This entry collects the distance to the site's neighbours and maximum atomic spin moment of 9 point defects in crystals that contain rhodium. The values are results of PBEsol calculations performed with Quantum ESPRESSO.

| crystal | crystal structure | defect | mean distance to neighbours (Å) | max. spin moment of an atom (μB) |
|---|---|---|---|---|
| Rh | fcc | 3.7% Fe | 2.650 | 2.722 |
| PtRhRu2 | P3m1 | 25% Co | 2.629 | 1.740 |
| CoRh | WC type | 12.5% Ni, +2% biaxial strain in the (0001) plane | 2.620 | 2.033 |
| Al4CuRh | I422 | Mn-doped, cell of 24 atoms | 2.521 | 1.773 |
| MnRhAs | P-62m | 11.1% Cu | 2.431 | 3.255 |
| RhBO3 | R-3c | Ru-doped, cell of 40 atoms | 2.021 | 0.545 |
| Rh2O3 | R-3c | Ni-doped, cell of 40 atoms | 2.015 | 0.979 |
| AlRhO3 | P6_3/mmc | 5.56% N | 1.995 | 0.168 |
| RhIrO4 | Cmmm | V-doped, cell of 24 atoms | 1.912 | 0.482 |

Taken as a whole, the table shows a larger maximum atomic spin moment for crystals whose distance to the site's neighbours is larger. An exception is found in PtRhRu2 with 25% Co and MnRhAs with 11.1% Cu. The distance to the site's neighbours of PtRhRu2 with 25% Co is larger (2.629 Å against 2.431 Å), but its maximum atomic spin moment, at 1.740 μB, is smaller than that of MnRhAs with 11.1% Cu, at 3.255 μB. Of the crystals in the table, MnRhAs with 11.1% Cu has the largest maximum atomic spin moment, at 3.255 μB, and AlRhO3 with 5.56% N the smallest, at 0.168 μB. Taking separately the 4 crystals that contain oxygen, one obtains a mean maximum atomic spin moment of 0.543 μB. The remaining crystals give 2.305 μB.